Computed values for crystals that contain aluminium: density, volume per atom and Fermi velocity

For 18 crystals that contain aluminium, we collect here the density, volume per atom and Fermi velocity as calculated with SCAN using VASP 6.6.1.

<table>
<tr><th>crystal</th><th>structure</th><th>density (g/cm³)</th><th>volume per atom (Å³)</th><th>mean Fermi velocity (×10⁵ m/s)</th></tr>
<tr><td>TiAl</td><td>R-3m</td><td>3.747</td><td>16.6</td><td>2.827</td></tr>
<tr><td>TiAlCoPt</td><td>P4mm</td><td>10.158</td><td>13.4</td><td>3.652</td></tr>
<tr><td>ZrAlNi2</td><td>Heusler</td><td>7.031</td><td>13.9</td><td>3.664</td></tr>
<tr><td>TiAl</td><td>WC type</td><td>3.758</td><td>16.5</td><td>3.887</td></tr>
<tr><td>TiAl</td><td>P-3m1</td><td>3.741</td><td>16.6</td><td>3.961</td></tr>
<tr><td>TiAl</td><td>P4/mmm</td><td>3.874</td><td>16.0</td><td>4.147</td></tr>
<tr><td>TaAl2</td><td>P6/mmm</td><td>8.208</td><td>15.8</td><td>4.266</td></tr>
<tr><td>Al2AsN</td><td>P-4m2</td><td>3.821</td><td>15.5</td><td>4.348</td></tr>
<tr><td>TaAl</td><td>P-3m1</td><td>10.267</td><td>16.8</td><td>4.457</td></tr>
<tr><td>Al2Co</td><td>antifluorite</td><td>4.317</td><td>14.5</td><td>6.029</td></tr>
<tr><td>TaAl</td><td>P4/mmm</td><td>10.590</td><td>16.3</td><td>6.077</td></tr>
<tr><td>AlP</td><td>rock salt</td><td>3.021</td><td>15.9</td><td>6.401</td></tr>
<tr><td>AlAs</td><td>rock salt</td><td>4.674</td><td>18.1</td><td>7.487</td></tr>
<tr><td>AlGaSbN</td><td>Pmm2</td><td>5.276</td><td>18.3</td><td>7.954</td></tr>
<tr><td>Al2Ir</td><td>antifluorite</td><td>8.308</td><td>16.4</td><td>8.909</td></tr>
<tr><td>LiAl2Ni</td><td>Heusler</td><td>4.024</td><td>12.3</td><td>9.775</td></tr>
<tr><td>LiAl2Pd</td><td>Heusler</td><td>5.071</td><td>13.7</td><td>11.184</td></tr>
<tr><td>Al2In</td><td>CdI2 type</td><td>4.805</td><td>19.4</td><td>13.691</td></tr>
</table>

The Fermi velocity does not follow the volume per atom in any clear way across this set. Although TiAl (P-3m1) and Al2Ir are almost identical in volume per atom (16.6 Å³ versus 16.4 Å³), they differ noticeably in Fermi velocity (3.961 ×10⁵ m/s versus 8.909 ×10⁵ m/s).